For 14 crystals of three elements we computed the linear thermal expansion coefficient at 300 K, bulk modulus, Debye temperature and heat capacity at 300 K at the PET-OMAD-S level in UPET. The results are given in the following table.

| crystal | structure | linear thermal expansion at 300 K (×10⁻⁶/K) | bulk modulus (GPa) | elastic Debye temperature (K) | isobaric heat capacity at 300 K (J/(K·mol of atoms)) |
|---|---|---|---|---|---|
| BaAgAs | P6_3/mmc | 17.8 | 48.8 | 233 | 25.02 |
| HfMoC2 | P-3m1 | 8.7 | 264.6 | 550 | 19.88 |
| Al4Co3Os | Im-3m | 8.6 | 195.3 | 558 | 21.96 |
| HfInCu2 | Heusler | 14.0 | 125.9 | 278 | 24.72 |
| LiMgAs | half-Heusler | 15.4 | 51.4 | 411 | 22.80 |
| Ti3Ru2Os | P-3m1 | 7.4 | 215.3 | 441 | 23.11 |
| Rb3KF4 | Pm-3m | 32.4 | 29.9 | 244 | 25.07 |
| GaInAs2 | R3m | 5.3 | 57.4 | 260 | 23.69 |
| HfV2B6 | R-3m | 6.3 | 245.7 | 871 | 15.66 |
| B2SbP | P-4m2 | 4.3 | 130.4 | 576 | 17.23 |
| Al3InP4 | P-43m | 3.3 | 78.4 | 417 | 21.27 |
| ZrNb2B6 | R-3m | 6.5 | 252.4 | 839 | 16.56 |
| ZnAlRh2 | P4/mmm | 9.9 | 191.4 | 450 | 23.30 |
| Ca2CuO3 | Immm | 13.8 | 118.9 | 564 | 21.36 |

The largest linear thermal expansion coefficient at 300 K in the table belongs to Rb3KF4 (32.4 ×10⁻⁶/K), and the smallest to Al3InP4 (3.3 ×10⁻⁶/K). Broadly speaking, the crystals whose linear thermal expansion coefficient at 300 K is larger are also the ones whose heat capacity at 300 K is higher. The trend does not hold for HfMoC2 and GaInAs2. The linear thermal expansion coefficient at 300 K is 8.7 ×10⁻⁶/K for HfMoC2 and 5.3 ×10⁻⁶/K for GaInAs2, while the heat capacity at 300 K is 19.88 J/(K·mol of atoms) for HfMoC2, which is lower than the 23.69 J/(K·mol of atoms) of GaInAs2.